**Maximum gap near the Fermi level and distance to the site's neighbours of point defects in crystals that contain silicon**

For 10 point defects in crystals that contain silicon, the maximum gap near the Fermi level and distance to the site's neighbours were calculated with PBEsol using GPAW 26.7.0, and the results are given below.

```
crystal     crystal structure                      defect  max. gap near the Fermi level (eV)  mean distance to neighbours (Å)
Si2Ge5                   C2/m                      10% Sb                               0.264                             2.63
Be2SiGeAs4                I-4  Te-doped, cell of 32 atoms                               0.402                             2.53
SiGe3                     R3m  As-doped, cell of 28 atoms                               0.250                             2.52
Si3Ge4Sn                P-43m  Al-doped, cell of 32 atoms                               0.258                             2.44
Si3Ge2                     Cm   P-doped, cell of 30 atoms                               0.496                             2.37
Si3Ge                      Cm   P-doped, cell of 24 atoms                               0.400                             2.35
SiGeSnN4           I2_12_12_1  Ce-doped, cell of 28 atoms                               1.291                             2.21
SiC                      P3m1  Sb-doped, cell of 40 atoms                               1.621                             2.06
Si5SnC6                  P3m1                     16.7% N                               0.608                             1.91
Si2GeSnO8                Immm                      25% Al                               2.508                             1.90
```

Crystals with a larger distance to the site's neighbours mostly have a smaller maximum gap near the Fermi level. Si2Ge5 with 10% Sb departs from this pattern relative to As-doped SiGe3. Its distance to the site's neighbours is larger, 2.63 Å against 2.52 Å, while its maximum gap near the Fermi level is larger, 0.264 eV against 0.250 eV.